Crystals of space group Imm2: band gap, minimum optical phonon frequency and formation energy

The table holds calculated band gap, minimum optical phonon frequency and formation energy. It covers 8 crystals of space group Imm2. The calculations used LDA in SIESTA.

```
crystal      band gap (eV)  min. optical phonon at Γ (cm⁻¹)  formation energy (eV/atom)
GaIn2Sb2As             0.0                            37.38                       −0.11
Zn3Te2Se               1.1                            48.57                       −0.32
Zn7SeS6                2.0                            44.74                       −0.92
TaNbBi2                0.0                            81.63                        0.45
GaIn2As2N              0.0                            45.84                       −0.17
NbNiPt                 0.0                           143.64                       −0.53
ZnCd2Hg2Te5            0.2                            17.42                       −0.20
ZnCd2Hg2Se5            0.0                            10.35                       −0.40
```

Sorting by minimum optical phonon frequency gives no clear order in the band gap.